Minimum direct gap, volume per atom and density computed for crystals of space group C2/m

For 8 crystals of space group C2/m, the table reports minimum direct gap, volume per atom and density as obtained from calculations with LDA. These calculations were carried out in CP2K 2026.2.

| crystal | minimum direct gap (eV) | volume per atom (Å³) | density (g/cm³) |
|---|---|---|---|
| ScAlCu2O4 | 2.1 | 10.958 | 4.98 |
| Sb2S3 | 0.4 | 22.870 | 4.93 |
| Pb7Bi4Se13 | 0.3 | 27.567 | 8.31 |
| ScInCu2O4 | 1.2 | 12.873 | 5.66 |
| ScGaCu2O4 | 1.4 | 11.516 | 5.51 |
| YInCu2O4 | 1.2 | 14.120 | 5.80 |
| BiI | 0.4 | 38.358 | 7.27 |
| Mg2ZnC3N6 | 3.1 | 10.488 | 3.09 |

Crystals with a larger volume per atom tend to have a smaller minimum direct gap. BiI runs against this tendency when compared with Pb7Bi4Se13. Its volume per atom is larger, with 38.358 Å³ as opposed to 27.567 Å³. Its minimum direct gap, however, is larger, with 0.4 eV as opposed to 0.3 eV. Moving one element down its group gives the series ScAlCu2O4 2.1 eV, ScGaCu2O4 1.4 eV, ScInCu2O4 1.2 eV. The minimum direct gap goes down with each step.